The table lists the Drude plasma energy and mean nearest-neighbour distance of 7 crystals of the CsCl type, all calculated with rev-vdW-DF2 in VASP.

```
crystal  Drude plasma energy (eV)  mean nearest-neighbour distance (Å)
YRh                         4.246                                2.949
InRh                        4.893                                2.785
AlRh                        4.893                                2.588
MgRh                        6.940                                2.684
AlNi                        7.255                                2.492
AlRu                        7.787                                2.590
TaW                         8.133                                2.791
```

Here the Drude plasma energy gives no clear guide to the mean nearest-neighbour distance. The mean nearest-neighbour distance is largest for YRh and smallest for AlNi: 2.949 Å against 2.492 Å.